Films that contain aluminium and their band gap, ionisation energy and electron affinity

Below you'll find the band gap, ionisation energy and electron affinity of 17 films that contain aluminium. Everything was calculated in GPAW at the PBE0@PBE level. All structures had already been relaxed with PBEsol before these calculations.

\begin{tabular}{lrrrrr}
\hline
crystal & crystal structure & film & band gap (eV) & ionisation energy (eV) & electron affinity (eV) \\
\hline
TaAlO4(001) & C2/m & 6.2 Å & 7.0 & 8.5 & 1.510 \\
GaAlN2(110) & P4/mmm & 10.3 Å & 2.6 & 5.5 & 2.890 \\
Al2O3(001) & C2/m & 21.9 Å & 5.4 & 8.3 & 2.967 \\
Ga3AlN4(11-20) & P3m1 & 6.3 Å & 4.0 & 7.1 & 3.092 \\
Al3In2As5(100) & Imm2 & 4.1 Å & 3.1 & 6.2 & 3.109 \\
AlInO3(10-10) & P6\_3/mmc & 11.3 Å & 3.7 & 7.2 & 3.535 \\
AlInAs2(11-20) & R3m & 10.4 Å & 2.0 & 5.8 & 3.762 \\
AlInAsP(010) & Pm & 10.2 Å & 2.1 & 6.0 & 3.856 \\
Al2GaP2N(100) & Imm2 & 7.2 Å & 2.2 & 6.1 & 3.870 \\
Al2Ga5In3N10(11-20) & – & 8 Å, Al at the surface & 2.9 & 6.7 & 3.876 \\
Al2AsP(11-20) & R3m & 11.8 Å & 2.4 & 6.3 & 3.902 \\
AlAs(11-20) & wurtzite & 6.0 Å & 2.3 & 6.2 & 3.938 \\
Al2GaIn3N6(010) & Cm & 10.0 Å & 2.5 & 6.4 & 3.938 \\
AlIn2Sb3(11-20) & P3m1 & 6.8 Å & 1.2 & 5.3 & 4.114 \\
Al2GaP3(11-20) & P3m1 & 5.8 Å & 1.8 & 6.4 & 4.652 \\
AlP(110) & zinc blende & 5.8 Å & 1.7 & 6.4 & 4.705 \\
Al2S3(0001) & R-3c & 10.9 Å & 2.9 & 8.0 & 5.071 \\
\hline
\end{tabular}

The range of ionisation energy runs from 5.3 eV for AlIn2Sb3(11-20) up to 8.5 eV for TaAlO4(001). Roughly speaking, crystals with a higher ionisation energy tend to have a larger band gap too. AlP(110) and GaAlN2(110) don't follow the trend. The ionisation energy of AlP(110) is 6.4 eV, that of GaAlN2(110) 5.5 eV, yet AlP(110) has the smaller band gap: 1.7 eV against 2.6 eV.